We start with 16 crystals that contain nitrogen. Their effective electron mass and band gap were calculated with rev-vdW-DF2 in CP2K 2026.2, and the table shows the results. The structures themselves come from an earlier relaxation with PBE, not from the method used for the properties. Do not mistake the mean atomic mass for a computed property, because it comes straight from the formula of each crystal.

| crystal | structure | mean atomic mass (u) | electron mass (mₑ) | band gap (eV) |
|---|---|---|---|---|
| Al2Ga2As3N | C2 | 54 | 0.062 | 0.31 |
| Ga5InN6 | R3 | 46 | 0.113 | 1.10 |
| Al4As3N | I-42m | 43 | 0.154 | 0.71 |
| InBN2 | P3m1 | 38 | 0.159 | 0.77 |
| ZnGeN2 | Pna2_1 | 42 | 0.167 | 1.70 |
| Ge3N4 | I-43d | 39 | 0.198 | 1.61 |
| YAl4GaN6 | Cm | 29 | 0.304 | 2.79 |
| Al6PN5 | Cm | 22 | 0.314 | 0.70 |
| ZnSiN2 | Pna2_1 | 30 | 0.326 | 3.16 |
| ScInN2 | Pna2_1 | 47 | 0.502 | 1.91 |
| MgGe2PbN4 | Cm | 54 | 0.561 | 1.18 |
| ScAl3Ga2B2N8 | Cm | 25 | 0.770 | 3.13 |
| LuTaN2F2 | P-4m2 | 70 | 0.807 | 2.19 |
| ScBN2 | Pna2_1 | 21 | 0.989 | 1.78 |
| ScTaN2F2 | P-4m2 | 49 | 1.045 | 2.43 |
| ZrSi5N8 | Pm | 25 | 1.137 | 2.52 |

If you sort the table by effective electron mass, you will find that a larger effective electron mass generally means a larger band gap. Look at ScBN2 and YAl4GaN6 to see that the rule is not strict: ScBN2 has a larger effective electron mass (0.989 mₑ against 0.304 mₑ), but a smaller band gap (1.78 eV against 2.79 eV). ZnSiN2 stands out with the largest band gap in the table (3.16 eV), while the smallest band gap belongs to Al2Ga2As3N (0.31 eV).